The table below lists the substitution energy and density of states near the Fermi level of 8 point defects in crystals that contain iridium, as calculated with PBEsol in Quantum ESPRESSO.

<table>
<tr><th>crystal</th><th>crystal structure</th><th>defect</th><th>substitution energy (eV)</th><th>DOS within 0.4 eV of the Fermi level (states/eV per atom)</th></tr>
<tr><td>Ti3IrSi4</td><td>Pm</td><td>Al-doped, cell of 32 atoms</td><td>0.7</td><td>0.56</td></tr>
<tr><td>Ti3Ir</td><td>Pm-3n</td><td>Pt-doped, cell of 32 atoms</td><td>-0.4</td><td>1.25</td></tr>
<tr><td>IrMo3</td><td>Pm-3n</td><td>Au-doped, cell of 32 atoms</td><td>1.0</td><td>1.05</td></tr>
<tr><td>Nb3Ir</td><td>Pm-3n</td><td>Zr-doped, cell of 32 atoms</td><td>0.0</td><td>0.75</td></tr>
<tr><td>TiIr3</td><td>Cu3Au type</td><td>Mn-doped, cell of 32 atoms</td><td>2.5</td><td>0.73</td></tr>
<tr><td>Al3Cu2Ir</td><td>Cmmm</td><td>Ge-doped, cell of 24 atoms</td><td>1.5</td><td>0.28</td></tr>
<tr><td>Ir</td><td>fcc</td><td>Co-doped, cell of 27 atoms</td><td>0.2</td><td>0.95</td></tr>
<tr><td>IrO2</td><td>P4_2/mnm</td><td>Cl-doped, cell of 24 atoms</td><td>2.8</td><td>0.48</td></tr>
</table>

Among these crystals, Cl-doped IrO2 has the highest substitution energy and Pt-doped Ti3Ir the lowest. In most cases, the crystals whose density of states near the Fermi level is higher are those whose substitution energy is lower. One exception is Au-doped IrMo3. Its density of states near the Fermi level of 1.05 states/eV per atom exceeds the 0.75 states/eV per atom of Zr-doped Nb3Ir, while its substitution energy, at 1.0 eV, is higher than that of Zr-doped Nb3Ir, at 0.0 eV.

Here the defects are neutral, and the atoms added or removed are exchanged with the pure elements.